Films that contain niobium: work function and density of states near the Fermi level

The table below lists the work function and density of states near the Fermi level of 21 films that contain niobium, all calculated at the PBEsol level with VASP 6.6.1.

| crystal | crystal structure | film | work function (eV) | DOS within 0.2 eV of the Fermi level (states/eV per atom) |
|---|---|---|---|---|
| NbGe2(001) | I4/mmm | 8.5 Å | 4.191 | 0.383 |
| Ta5NbC6(100) | C2/m | 14.2 Å | 4.206 | 0.386 |
| NbSiAs(100) | P4/nmm | 10.4 Å | 4.507 | 0.406 |
| Ta2NbCN2(10-10) | – | 9 Å, C at the surface | 4.692 | 0.426 |
| TaNb3N4(11-20) | P-6m2 | 7.4 Å | 4.058 | 0.492 |
| NbVC2(11-20) | P-6m2 | 7.3 Å | 3.669 | 0.513 |
| Zr2HfNbN4(11-20) | P-6m2 | 6.2 Å | 3.893 | 0.542 |
| TaNb3S8(100) | Cmmm | 12.7 Å | 5.000 | 0.555 |
| TiNbO4(010) | Cmmm | 10.1 Å | 4.241 | 0.564 |
| Nb2W3(110) | C2/m | 12.8 Å | 4.391 | 0.666 |
| NbRuO4(100) | Cmmm | 9.7 Å | 4.787 | 0.807 |
| Ta2NbTe6(010) | C2/m | 3.6 Å | 4.807 | 0.847 |
| NbH(001) | I4/mmm | 11.8 Å | 3.794 | 0.860 |
| NbMo5(010) | Cmmm | 8.9 Å | 4.641 | 0.865 |
| NbW4(010) | Fmmm | 6.7 Å | 4.883 | 0.885 |
| Nb2Au3(110) | I4/mmm | 8.1 Å | 4.554 | 0.895 |
| NbMo(100) | Cmmm | 8.0 Å | 3.842 | 1.086 |
| Zr3Nb3Al2(0001) | – | 10 Å, Nb at the surface | 4.356 | 1.123 |
| Nb3Co2Mo(110) | Fmm2 | 4.2 Å | 4.177 | 1.183 |
| TaNb(010) | Cmmm | 18.5 Å | 4.715 | 1.342 |
| NbW(100) | Cmmm | 6.4 Å | 3.953 | 1.815 |

The work function ranges from 3.669 eV for NbVC2(11-20) to 5.000 eV for TaNb3S8(100). No evident connection between the density of states near the Fermi level and the work function emerges from these values. Ta2NbTe6(010) and NbH(001) have almost the same density of states near the Fermi level (0.847 states/eV per atom and 0.860 states/eV per atom), but clearly different work functions: 4.807 eV and 3.794 eV.